The table lists the density and lattice parameter a of 6 crystals of space group I4/mmm that contain germanium, calculated with WC in SIESTA.

```
crystal	density (g/cm³)	a (Å)
SrGe4	5.5	4.9286
YRu2Ge2	8.2	4.2201
Ge3Te2Se	6.1	4.1534
LaCo2Ge2	8.0	4.0415
ZnGe4S5	4.5	3.7839
CoGe2	8.0	3.2555
```

The density does not follow the lattice parameter a in any clear way here. The lattice parameter a hardly separates YRu2Ge2 (4.2201 Å) from Ge3Te2Se (4.1534 Å). Their densities, 8.2 g/cm³ and 6.1 g/cm³, are clearly apart.